Calculated values of degree of spin polarisation near the Fermi level, net spin moment per atom and volume per atom: crystals that contain copper

Listed here are 11 crystals that contain copper together with their degree of spin polarisation near the Fermi level, net spin moment per atom and volume per atom, as calculated in VASP at the rev-vdW-DF2 level.

| crystal | degree of spin polarisation (%) | net moment per atom (μB) | volume per atom (Å³) |
|---|---|---|---|
| FeCuSO (P4/nmm) | 9.47 | 0.99 | 13.9 |
| Co3Ni2Cu (P-3m1) | 69.00 | 0.98 | 10.8 |
| CrCuIN (R3m) | 66.73 | 0.80 | 17.6 |
| FeCuI4 (Cm) | 38.49 | 0.60 | 30.0 |
| CuGeO3 (Pmma) | 42.32 | 0.19 | 12.1 |
| MgCu3O4 (Amm2) | 14.26 | 0.11 | 11.6 |
| CoCuTe3 (C2/m) | 21.62 | 0.11 | 22.0 |
| CdCuGe2O4 (P4mm) | 15.10 | 0.11 | 13.0 |
| FeCuO4 (Amm2) | 20.60 | 0.05 | 9.7 |
| CuSn3O4 (P4/mmm) | 17.81 | 0.05 | 15.7 |
| CdCu2PbO4 (P4mm) | 5.67 | 0.02 | 14.6 |

Of the crystals listed, FeCuI4 has the largest volume per atom (30.0 Å³) and FeCuO4 the smallest (9.7 Å³). The volume per atom shows no obvious dependence on the net spin moment per atom across the table. The 7 crystals that contain oxygen have a mean volume per atom of 12.9 Å³. For the remainder the mean is 20.1 Å³.